Point defects in crystals that contain tantalum, calculated density of states near the Fermi level and change in volume per atom

The following density of states near the Fermi level and change in volume per atom values were obtained from VASP calculations with r2SCAN. The set comprised 17 point defects in crystals that contain tantalum.

| crystal | crystal structure | defect | DOS within 0.4 eV of the Fermi level (states/eV per atom) | change in volume (%) |
|---|---|---|---|---|
| TaRu3 | Cu3Au type | Mo-doped, cell of 32 atoms | 1.025 | −0.4 |
| TaMoN2 | Pmm2 | 6.25% O | 0.401 | 0.5 |
| Ta | bcc | 12.5% Zr | 1.337 | 2.6 |
| TiTaAl6 | P4/mmm | Hf-doped, cell of 32 atoms | 0.311 | 1.1 |
| Ta3NbC2 | P2/m | 25% B | 0.406 | 1.4 |
| TiTa2WSi4 | Pmm2 | Nb-doped, cell of 32 atoms | 0.444 | 0.3 |
| TaNb4N5 | P-6m2 | 20% C | 0.306 | 1.1 |
| HfTaAlC | P-3m1 | O-doped, cell of 32 atoms | 0.335 | −0.3 |
| Hf2Ta3C5 | I4/mmm | 4% O | 0.245 | 0.4 |
| TiTa2MoC2 | P3m1 | Nb-doped, cell of 24 atoms | 0.417 | 0.6 |
| Ti3Ta3Al2C4 | P3m1 | 16.7% V | 0.360 | −1.2 |
| TaPbS2 | P6_3/mmc | Sb-doped, cell of 32 atoms | 0.284 | −0.2 |
| TaSi2 | P6_222 | In-doped, cell of 27 atoms | 0.275 | 2.5 |
| TaC | NiAs type | Zr-doped, cell of 36 atoms | 0.339 | 0.9 |
| ZrTi2TaSi8 | Pmm2 | 12.5% Sb | 0.441 | 6.7 |
| Hf3Ti4TaSi8 | Pm | 12.5% Al | 0.372 | 1.5 |
| ZrTa3C4 | C2/m | 8.33% W | 0.291 | −0.4 |

The upper end of the change in volume per atom range was 6.7 %, for ZrTi2TaSi8 with 12.5% Sb. The lower end was −1.2 %, for Ti3Ta3Al2C4 with 16.7% V. The density of states near the Fermi level did not follow the change in volume per atom in any evident way.